## Results for crystals of space group P4/mmm: mean nearest-neighbour distance, density of states near the Fermi level and maximum atomic spin moment

The table lists 6 crystals of space group P4/mmm with their mean nearest-neighbour distance, density of states near the Fermi level and maximum atomic spin moment. All values were calculated with WC in Quantum ESPRESSO.

<table>
<tr><th>crystal</th><th>mean nearest-neighbour distance (Å)</th><th>DOS within 0.2 eV of the Fermi level (states/eV per atom)</th><th>max. spin moment of an atom (μB)</th></tr>
<tr><td>TaRuPb2O6</td><td>2.12</td><td>0.3</td><td>0.583</td></tr>
<tr><td>TaFePb2O6</td><td>2.11</td><td>0.3</td><td>3.165</td></tr>
<tr><td>FeNi</td><td>2.48</td><td>0.6</td><td>2.600</td></tr>
<tr><td>CoNi</td><td>2.43</td><td>1.1</td><td>1.770</td></tr>
<tr><td>NiAu</td><td>2.64</td><td>1.3</td><td>0.380</td></tr>
<tr><td>NiPt</td><td>2.61</td><td>1.5</td><td>0.712</td></tr>
</table>

In general, a larger mean nearest-neighbour distance goes with a higher density of states near the Fermi level. FeNi and CoNi break the tendency. With 2.48 Å, FeNi has a larger mean nearest-neighbour distance than CoNi, which has 2.43 Å. Yet the density of states near the Fermi level of FeNi, 0.6 states/eV per atom, is lower than that of CoNi, 1.1 states/eV per atom.